The following table gives the elastic constant C33 and Young's modulus for 16 crystals of four elements. The values are results of MACE-MPA-0+D3(BJ) calculations run in MACE 0.3.16. The mean atomic mass is obtained from the formula of each compound and is therefore not an outcome of the calculations.

```json
[
  {"crystal": "K2Hg2SbP", "structure": "P-6m2", "mean atomic mass (u)": 105, "C33 (GPa)": 22.16, "Young's modulus (GPa)": 40.1},
  {"crystal": "NaAgCO3", "structure": "P6_3/mmc", "mean atomic mass (u)": 32, "C33 (GPa)": 44.13, "Young's modulus (GPa)": 37.3},
  {"crystal": "GaIn3Se2S2", "structure": "P3m1", "mean atomic mass (u)": 80, "C33 (GPa)": 44.81, "Young's modulus (GPa)": 44.6},
  {"crystal": "Zr3Hf4TiS16", "structure": "P-3m1", "mean atomic mass (u)": 65, "C33 (GPa)": 44.88, "Young's modulus (GPa)": 62.4},
  {"crystal": "Li4Ga3InSe8", "structure": "R3m", "mean atomic mass (u)": 61, "C33 (GPa)": 67.16, "Young's modulus (GPa)": 37.2},
  {"crystal": "In2CuAgS4", "structure": "P-4m2", "mean atomic mass (u)": 66, "C33 (GPa)": 79.30, "Young's modulus (GPa)": 48.1},
  {"crystal": "GaCu2BS4", "structure": "I-4", "mean atomic mass (u)": 42, "C33 (GPa)": 133.41, "Young's modulus (GPa)": 105.7},
  {"crystal": "LaGaIn2O6", "structure": "R3", "mean atomic mass (u)": 53, "C33 (GPa)": 171.80, "Young's modulus (GPa)": 143.7},
  {"crystal": "Lu2GaBiO6", "structure": "P-6m2", "mean atomic mass (u)": 72, "C33 (GPa)": 185.03, "Young's modulus (GPa)": 126.0},
  {"crystal": "Y2GaInO6", "structure": "R3", "mean atomic mass (u)": 46, "C33 (GPa)": 191.53, "Young's modulus (GPa)": 158.7},
  {"crystal": "Ba2YTaO6", "structure": "P4/mmm", "mean atomic mass (u)": 64, "C33 (GPa)": 262.78, "Young's modulus (GPa)": 202.1},
  {"crystal": "HfTiGe2O8", "structure": "I-4", "mean atomic mass (u)": 42, "C33 (GPa)": 280.69, "Young's modulus (GPa)": 216.7},
  {"crystal": "Y2ScInN4", "structure": "R3m", "mean atomic mass (u)": 49, "C33 (GPa)": 306.99, "Young's modulus (GPa)": 272.6},
  {"crystal": "Sr2ZrHfO6", "structure": "P4/m", "mean atomic mass (u)": 54, "C33 (GPa)": 357.40, "Young's modulus (GPa)": 237.1},
  {"crystal": "YNbSi2O8", "structure": "I-4m2", "mean atomic mass (u)": 30, "C33 (GPa)": 442.13, "Young's modulus (GPa)": 208.5},
  {"crystal": "ScNbSi2O8", "structure": "I-4m2", "mean atomic mass (u)": 27, "C33 (GPa)": 452.49, "Young's modulus (GPa)": 238.3}
]
```

The highest Young's modulus in the table belongs to Y2ScInN4 (272.6 GPa), whereas the lowest Young's modulus is found for Li4Ga3InSe8 (37.2 GPa). In general, the elastic constant C33 is higher where the Young's modulus is higher. The trend does not hold for all pairs. The Young's modulus of K2Hg2SbP is higher than that of Li4Ga3InSe8 (40.1 GPa against 37.2 GPa), but its elastic constant C33 is lower (22.16 GPa against 67.16 GPa). Another case of this kind concerns Y2ScInN4 and YNbSi2O8. The Young's modulus of Y2ScInN4, at 272.6 GPa, is higher than the 208.5 GPa found for YNbSi2O8. Nevertheless, its elastic constant C33 is lower, with 306.99 GPa compared with 442.13 GPa. The 4 crystals that contain yttrium have a mean Young's modulus of 210.5 GPa, compared with 111.4 GPa for the remaining ones.